# Computed mean nearest-neighbour distance, density and degree of spin polarisation near the Fermi level of crystals that contain iron

Calculations with AM05 in SIESTA gave the mean nearest-neighbour distance, density and degree of spin polarisation near the Fermi level for 10 crystals that contain iron, which are tabulated below.

```
crystal	mean nearest-neighbour distance (Å)	density (g/cm³)	degree of spin polarisation (%)
Sr2FeWSe6 (Fm-3m)	2.66	6.124	13.48
Sr2FeMoSe6 (Fm-3m)	2.65	5.546	3.51
Sr2CrFeSe6 (Fm-3m)	2.63	5.424	17.10
Fe3Pt (Cu3Au type)	2.59	12.231	37.77
Fe2Pd (Fmmm)	2.57	9.599	60.45
FeBr2 (rutile)	2.55	4.974	99.97
Fe3Ni (Cu3Au type)	2.45	8.992	28.02
Fe2Co (Fmmm)	2.41	8.624	31.21
K2FeCuF6 (P4/mmm)	2.16	3.696	59.09
FeF2 (rutile)	2.03	4.345	100.00
```

The degree of spin polarisation near the Fermi level ranged from 3.51 % for Sr2FeMoSe6 to 100.00 % for FeF2. The mean nearest-neighbour distance tended to fall as the degree of spin polarisation near the Fermi level rose. One deviation concerned Fe2Pd and Fe2Co. Although Fe2Pd had the higher degree of spin polarisation near the Fermi level, with 60.45 % against 31.21 %, its mean nearest-neighbour distance (2.57 Å) was larger than that of Fe2Co (2.41 Å). Fe3Pt and Fe3Ni formed a further exception: the degree of spin polarisation near the Fermi level of Fe3Pt was higher (37.77 % against 28.02 %), whereas its mean nearest-neighbour distance was larger (2.59 Å against 2.45 Å).